## Table of lattice parameter a and density of states near the Fermi level for crystals of space group P-6m2 that contain sulfur

For 10 crystals of space group P-6m2 that contain sulfur, the table gives the lattice parameter a and density of states near the Fermi level as calculated with rev-vdW-DF2 in VASP 6.6.1.

| crystal | a (Å) | DOS within 0.2 eV of the Fermi level (states/eV per atom) |
|---|---|---|
| HgSnS2 | 4.13 | 0.172 |
| CdSiS2 | 4.11 | 0.194 |
| NbSnS4 | 3.46 | 0.573 |
| TaNbS4 | 3.32 | 0.854 |
| PtMoS4 | 3.26 | 0.514 |
| Ti2WS6 | 3.26 | 0.287 |
| TaFeS4 | 3.25 | 0.653 |
| NbMoS4 | 3.24 | 0.437 |
| NbWS4 | 3.24 | 0.435 |
| VMoS4 | 3.16 | 0.335 |

No clear relation between density of states near the Fermi level and lattice parameter a emerges from the table. The 3 crystals that contain molybdenum have a mean lattice parameter a of 3.22 Å, the others one of 3.54 Å.